Calculations with PBE in GPAW give the distance to the site's neighbours and maximum gap near the Fermi level shown here. The set holds 9 boron-doped crystals.

```
crystal,crystal structure,defect,mean distance to neighbours (Å),max. gap near the Fermi level (eV)
Rb2PdC2,P-3m1,"B-doped, −0.75% biaxial strain in the (0001) plane, cell of 30 atoms",1.41,1.18
C,diamond,"B-doped, cell of 54 atoms",1.59,3.89
SiC,P6_3mc,"B-doped, cell of 32 atoms",1.96,1.52
Si5SnC6,Cm,"B-doped, cell of 24 atoms",2.00,1.81
Si3SnC4,P3m1,"B-doped, cell of 32 atoms",2.07,0.39
Si,diamond,"B-doped, cell of 54 atoms",2.10,0.57
Ge,P4_32_12,"B-doped, cell of 24 atoms",2.16,0.30
GaAs,zinc blende,"B-doped, cell of 32 atoms",2.17,0.25
ZnTe,zinc blende,"B-doped, cell of 32 atoms",2.36,0.96
```

B-doped C has the largest maximum gap near the Fermi level in the table, at 3.89 eV. B-doped GaAs has the smallest maximum gap near the Fermi level, at 0.25 eV. Look at maximum gap near the Fermi level and distance to the site's neighbours side by side. A larger maximum gap near the Fermi level usually comes with a smaller distance to the site's neighbours. Take B-doped Si5SnC6 and B-doped Rb2PdC2. B-doped Si5SnC6 has the larger maximum gap near the Fermi level, 1.81 eV against 1.18 eV. But its distance to the site's neighbours is larger, 2.00 Å against 1.41 Å. A mean maximum gap near the Fermi level of 1.76 eV holds for the 5 crystals that contain carbon. The remaining crystals average 0.52 eV.